Calculated volume per atom and transverse speed of sound for a set of crystals of three elements

For 14 crystals of three elements, the volume per atom and transverse speed of sound given below were computed with the unnamed code at the PBE level. The mean atomic mass requires no calculation and is obtained from the chemical formula.

| crystal | volume per atom (Å³) | transverse speed of sound (km/s) | mean atomic mass (u) |
|---|---|---|---|
| TiPN3 (Amm2) | 13.01 | 4.5 | 24.17 |
| Al4CoRu3 (Im-3m) | 13.15 | 3.8 | 58.76 |
| Be3PbO4 (P-62c) | 10.61 | 3.4 | 37.28 |
| AgSbO3 (Fd-3m) | 14.18 | 3.1 | 55.53 |
| ZnSiO3 (Ibam) | 14.38 | 3.0 | 28.29 |
| HfSO (P2_13) | 15.55 | 2.7 | 75.52 |
| In4PN3 (P-43m) | 18.38 | 2.6 | 66.53 |
| RuPbO3 (cubic perovskite) | 12.70 | 2.6 | 71.25 |
| SnSiO4 (C222_1) | 17.50 | 2.3 | 35.13 |
| HfSe2O6 (P2_1/c) | 16.90 | 2.0 | 48.05 |
| Ga2Te2S (Cc) | 30.40 | 1.7 | 85.34 |
| CdHg2Se3 (P3m1) | 30.36 | 1.4 | 125.08 |
| RbLi2Au3 (P-3m1) | 23.82 | 1.2 | 115.04 |
| Cs2HfCl6 (Fm-3m) | 34.59 | 1.1 | 73.00 |

A higher transverse speed of sound is, for the most part, accompanied by a smaller volume per atom. This tendency is not without exceptions. Although AgSbO3 has the higher transverse speed of sound (3.1 km/s against 2.6 km/s for RuPbO3), its volume per atom of 14.18 Å³ is larger than that of RuPbO3, 12.70 Å³. Of all entries, TiPN3 shows the highest transverse speed of sound, 4.5 km/s, whereas the transverse speed of sound of Cs2HfCl6, 1.1 km/s, is the lowest.

A slight overestimation of volume is typical of PBE, which leads to densities marginally below measured values.